### Crystals of space group P-62m that contain nitrogen: lattice parameter a and density

The table below lists the lattice parameter a and density of 11 crystals of space group P-62m that contain nitrogen, all calculated with LDA in VASP 6.6.1.

| crystal | a (Å) | density (g/cm³) |
|---|---|---|
| B6PN5 | 4.53 | 2.360 |
| AlBN2 | 4.86 | 2.586 |
| B6AsN5 | 4.58 | 2.911 |
| B6SbN5 | 4.70 | 3.417 |
| ScBN2 | 5.21 | 3.431 |
| GaBN2 | 4.90 | 4.148 |
| Sc5GaN6 | 6.26 | 4.184 |
| TaNb5N6 | 5.12 | 9.644 |
| Hf3Ti2MoN6 | 5.16 | 11.019 |
| Hf3TiMo2N6 | 5.11 | 11.608 |
| TaN | 5.16 | 14.605 |

Density and lattice parameter a tend to move together here. The crystals with a higher density mostly show a larger lattice parameter a. Compare Hf3TiMo2N6 and ScBN2: Hf3TiMo2N6 has a density of 11.608 g/cm³ and ScBN2 one of 3.431 g/cm³, so Hf3TiMo2N6 has the higher density. Its lattice parameter a is smaller, though: 5.11 Å for Hf3TiMo2N6, 5.21 Å for ScBN2.